The table below lists the density and volume per atom of 10 crystals that contain boron, as calculated with PBE in the unnamed code. The mean atomic mass is included for reference. It is derived from the formula, not from the calculations.

| crystal | structure | density (g/cm³) | volume per atom (Å³) | mean atomic mass (u) |
|---|---|---|---|---|
| BC5 | I-4m2 | 3.27 | 6.01 | 11.81 |
| B3N2 | R-3m | 3.52 | 5.70 | 12.09 |
| BP | Ibam | 2.81 | 12.35 | 20.89 |
| CuSi3B | P4/mmm | 4.05 | 12.99 | 31.72 |
| TlB8 | P6/mmm | 4.98 | 10.77 | 32.32 |
| Al3B2Sb | P3m1 | 4.22 | 14.72 | 37.39 |
| ZrB2 | P4_2/nnm | 3.50 | 17.83 | 37.61 |
| HfB2 | P4_2/nmc | 9.47 | 11.70 | 66.70 |
| Hf3B4 | R-3m | 11.58 | 11.86 | 82.67 |
| HfB | R-3m | 11.58 | 13.57 | 94.65 |

On the whole, the crystals with the higher density are also those with the higher mean atomic mass. CuSi3B and ZrB2 form an exception: with density values of 4.05 g/cm³ and 3.50 g/cm³, the mean atomic mass of CuSi3B (31.72 u) is lower than that of ZrB2 (37.61 u).

The lower density of ZrB2 despite its heavier atoms is explained by its larger volume per atom, 17.83 Å³ compared with 12.99 Å³ for CuSi3B. For the 3 crystals that contain hafnium, the density averages 10.88 g/cm³, against 3.76 g/cm³ for the other crystals.